Calculated formation energy and lattice parameter a for crystals of space group P3m1 that contain nitrogen

The following table gives formation energy and lattice parameter a for 9 crystals of space group P3m1 that contain nitrogen, as calculated by VASP at the LAK level.

```
crystal	formation energy (eV/atom)	a (Å)
TiTaNbN3	-1.2061	3.084
AlB2PN2	-0.6719	3.003
AlWCN	-0.3012	3.129
AlBAsN	-0.6295	3.266
Al3BN4	-1.2853	3.003
Al2GaB3N6	-0.8890	2.879
AlBPN	-0.8577	3.172
AlBSbN	-0.1665	3.442
Al3SbPN	-0.3057	3.779
```

- Of all entries, AlBSbN has the highest formation energy, at -0.1665 eV/atom, and Al3BN4 the lowest, at -1.2853 eV/atom.
- Formation energy and lattice parameter a tend to rise together across the table.
- One exception: formation energy is -0.3012 eV/atom for AlWCN and -0.6295 eV/atom for AlBAsN, while lattice parameter a is 3.129 Å for AlWCN and 3.266 Å for AlBAsN, so the lattice parameter a of AlWCN is smaller despite its higher formation energy.
- AlWCN and Al3SbPN have nearly the same formation energy (-0.3012 eV/atom and -0.3057 eV/atom) but clearly different lattice parameter a (3.129 Å and 3.779 Å).
- For AlBPN -0.8577 eV/atom, AlBAsN -0.6295 eV/atom, AlBSbN -0.1665 eV/atom, where only one element changes down its group, each step raises formation energy.